The table below lists the band gaps I have calculated so far for 8 crystals of space group P-3m1 that contain oxygen, using PBEsol in GPAW. Before these calculations, the structures had been relaxed with PBE. The mean atomic mass column is taken from the formulas and not from any of the runs.

```
crystal      band gap (eV)  mean atomic mass (u)
Li2CoNiO4            0.000                    24
Mg2GeO4              3.281                    26
SiGeO4               3.583                    27
Na2CoNiO4            0.000                    28
K2CoNiO4             0.000                    32
AlInCu2O4            0.497                    42
AlGa4In3O12          1.521                    42
Hf2NbO6              0.000                    61
```

Knowing the mean atomic mass of a crystal here tells me little about its band gap. Among the crystals that contain nickel, 3 in all, the band gap averages 0.000 eV, against 1.776 eV for the others.